The table lists the degrees of spin polarisation near the Fermi level of 14 crystals of three elements, calculated with PBE in VASP 6.6.1. The geometries used here come from earlier relaxations with PBEsol. Mean atomic masses need no calculation of the kind above. They are read off the chemical formula.

<table>
<tr><th>crystal</th><th>structure</th><th>degree of spin polarisation (%)</th><th>mean atomic mass (u)</th></tr>
<tr><td>CrReSe6</td><td>P4/m</td><td>19.3</td><td>89.0</td></tr>
<tr><td>LaCrGe2</td><td>Cmcm</td><td>13.5</td><td>84.0</td></tr>
<tr><td>CsFe2As2</td><td>I4/mmm</td><td>65.0</td><td>78.9</td></tr>
<tr><td>ZnCo2Sn</td><td>P4/mmm</td><td>17.8</td><td>75.5</td></tr>
<tr><td>Co3Pd3Si2</td><td>Pmmm</td><td>69.6</td><td>69.0</td></tr>
<tr><td>Mn3Zn2Cd</td><td>Cmmm</td><td>53.0</td><td>68.0</td></tr>
<tr><td>Co2NiCu</td><td>I4/mmm</td><td>72.4</td><td>60.0</td></tr>
<tr><td>FeCoNi2</td><td>F-43m</td><td>68.0</td><td>58.0</td></tr>
<tr><td>CoRuSi2</td><td>P2_1</td><td>16.1</td><td>54.0</td></tr>
<tr><td>LiMnAs</td><td>P4/nmm</td><td>26.0</td><td>45.6</td></tr>
<tr><td>VFeO3</td><td>R32</td><td>5.2</td><td>31.0</td></tr>
<tr><td>AlFeO3</td><td>R32</td><td>5.1</td><td>26.2</td></tr>
<tr><td>FeCO3</td><td>R-3c</td><td>100.0</td><td>23.2</td></tr>
<tr><td>NaMnH4</td><td>Cmmm</td><td>68.8</td><td>13.7</td></tr>
</table>

Knowing the mean atomic mass of a crystal in this table tells little about its degree of spin polarisation near the Fermi level. The degree of spin polarisation near the Fermi level is highest for FeCO3, at 100.0 %, and lowest for AlFeO3, at 5.1 %.